The volume per atom and density were calculated for 8 crystals of two elements. The method is PET-OMat-S. The program is UPET 0.3.1. The mean atomic mass is not a calculated result. It follows from the formula.

```
crystal   structure  volume per atom (Å³)  mean atomic mass (u)  density (g/cm³)
CaSi2        P4_132                  21.6                  32.1             2.46
CdAg3    Cu3Au type                  18.6                 109.0             9.75
SiPb3        P6_3mc                  36.7                 162.4             7.35
NiAg3          Cmmm                  16.0                  95.6             9.93
NbMo           Cmmm                  16.9                  94.4             9.27
Li5In4        P-3m1                  19.6                  54.9             4.66
BaBr2          Pnma                  35.9                  99.0             4.58
ZrNi           Cmcm                  16.7                  75.0             7.46
```

The volume per atom ranges from 16.0 Å³ for NiAg3 to 36.7 Å³ for SiPb3. Crystals with a larger volume per atom mostly have a lower density. One exception is CdAg3. It has a larger volume per atom than ZrNi (18.6 Å³ against 16.7 Å³), but a higher density (9.75 g/cm³ against 7.46 g/cm³). CdAg3 has the larger volume per atom, yet it is denser than ZrNi. The reason is its heavier atoms. The mean atomic mass is 109.0 u for CdAg3 and 75.0 u for ZrNi. Compare also SiPb3 with CaSi2. SiPb3 has the larger volume per atom of the two (36.7 Å³ and 21.6 Å³). Even so, the density of SiPb3 is higher: 7.35 g/cm³, against 2.46 g/cm³ for CaSi2. Why is SiPb3 denser than CaSi2 although its atoms take more room? Its atoms are heavier on average: 162.4 u against 32.1 u. Density is mean atomic mass over volume per atom, so this decides it.